### Crystals that contain tin: mean nearest-neighbour distance and formation energy

This table gathers calculated mean nearest-neighbour distance and formation energy for 18 crystals that contain tin. The calculations were done in UPET 0.3.1 with PET-OMat-S. Unlike the other columns, the mean atomic mass is not calculated here but taken from the formula.

| crystal | structure | mean nearest-neighbour distance (Å) | formation energy (eV/atom) | mean atomic mass (u) |
|---|---|---|---|---|
| Ca3SnH2 | Cmcm | 2.424 | -0.6368 | 40.16 |
| ZnSnAs2 | P3m1 | 2.550 | -0.1493 | 83.48 |
| Cd2SnTeSe2 | Imm2 | 2.925 | -0.3981 | 104.85 |
| LiNi2Sn | Heusler | 2.593 | -0.2745 | 60.76 |
| Si4Ge3Sn3 | Imm2 | 2.510 | 0.1115 | 68.64 |
| CuAu2Pd3Sn6 | P-3m1 | 2.741 | -0.3281 | 124.08 |
| SnPb5Se6 | C2/m | 3.071 | -0.5447 | 135.71 |
| Cu5AgSn2 | Pmm2 | 2.667 | 0.0199 | 82.88 |
| AlCuSn | I4mm | 2.706 | 0.0808 | 69.75 |
| Fe5NiGeSn | Amm2 | 2.525 | -0.0182 | 66.16 |
| SnPbSe2 | P4/nmm | 3.026 | -0.5001 | 120.96 |
| LuW6Sn6 | P6/mmm | 2.880 | 0.2109 | 153.10 |
| Si7GeSn4 | Cm | 2.477 | 0.1778 | 62.01 |
| CoCu2AuSn4 | P3m1 | 2.615 | -0.0714 | 107.23 |
| Cd2GeSnAs4 | P1 | 2.550 | -0.0551 | 89.48 |
| Ge3SnS4 | Cmmm | 2.737 | -0.2456 | 58.10 |
| Si3Ge2Sn2C3 | R3m | 2.109 | 0.4345 | 50.30 |
| GeSnSb2TeSe4 | Cm | 2.704 | -0.2286 | 97.59 |

Of the crystals in the table, SnPb5Se6 has the largest mean nearest-neighbour distance, at 3.071 Å, and Si3Ge2Sn2C3 has the smallest mean nearest-neighbour distance, at 2.109 Å. The mean nearest-neighbour distance and the mean atomic mass mostly rise together here. Not every pair fits. Ge3SnS4 has a mean nearest-neighbour distance of 2.737 Å and ZnSnAs2 one of 2.550 Å, so the mean nearest-neighbour distance of Ge3SnS4 is larger, but the mean atomic mass of Ge3SnS4 is lower: 58.10 u, compared with 83.48 u for ZnSnAs2. CuAu2Pd3Sn6 and Ge3SnS4 have nearly the same mean nearest-neighbour distance (2.741 Å and 2.737 Å) but clearly different mean atomic masses: 124.08 u and 58.10 u.